Crystals that contain antimony: formation energy and mean nearest-neighbour distance

For 8 crystals that contain antimony, the formation energy and mean nearest-neighbour distance were calculated with revPBE, using VASP 6.6.1. The results are gathered in the table below. The mean atomic mass follows from the formula alone, so it is not among the calculated results.

```
crystal       structure  mean atomic mass (u)  formation energy (eV/atom)  mean nearest-neighbour distance (Å)
SnPbBiSb            R3m                 164.2                       0.137                                 3.19
Sr4Sn2BiSbP4       I4mm                  86.9                      -0.691                                 2.72
Ni3Sb             Fm-3m                  74.5                      -0.103                                 2.59
AlGaSbAs           P3m1                  73.3                      -0.243                                 2.57
Al2SbAs           P-4m2                  62.7                      -0.307                                 2.57
BaSb2O6           P-31m                  53.0                      -1.778                                 2.12
BaNbSbO6           P312                  49.8                      -2.234                                 2.11
Sr3LiSbO6          R-3c                  44.3                      -2.255                                 2.19
```

The formation energy of SnPbBiSb, 0.137 eV/atom, is the highest in the table, while that of Sr3LiSbO6, -2.255 eV/atom, is the lowest. There is a tendency in the table for the formation energy to be higher where the mean atomic mass is higher.

We should not read too much into this tendency. For Sr4Sn2BiSbP4 the mean atomic mass is 86.9 u and for AlGaSbAs it is 73.3 u, so Sr4Sn2BiSbP4 has the higher mean atomic mass. Its formation energy, however, is lower, at -0.691 eV/atom against -0.243 eV/atom. On average, the formation energy is -2.089 eV/atom for the 3 crystals that contain oxygen and -0.241 eV/atom for the rest.